The table below lists mean nearest-neighbour distance and formation energy for 10 crystals that contain selenium, all calculated with PBEsol in VASP 6.6.1.

```
crystal     structure  mean nearest-neighbour distance (Å)  formation energy (eV/atom)
CuAg3P4Se4         Pm                               2.2880                       -0.05
MgCu2SiSe4      I-42m                               2.3632                       -0.52
Cu6SbAsSe8       Amm2                               2.3905                       -0.09
Mg3CdSe2S2         Pm                               2.4963                       -1.13
CdHg3SeS3        Amm2                               2.5517                       -0.28
Cu4Te3Se        P-6m2                               2.6291                       -0.02
AgAsSeS           R3m                               2.6413                       -0.09
Mg6ZnSe7         R-3m                               2.7061                       -1.13
NaBiTeSe         P3m1                               2.8944                       -0.40
Cd6Te5Se         P2/m                               2.9237                       -0.28
```

Cd6Te5Se comes out on top for mean nearest-neighbour distance with 2.9237 Å, while CuAg3P4Se4 sits at the bottom with 2.2880 Å. Knowing the formation energy of a crystal here tells you little about its mean nearest-neighbour distance.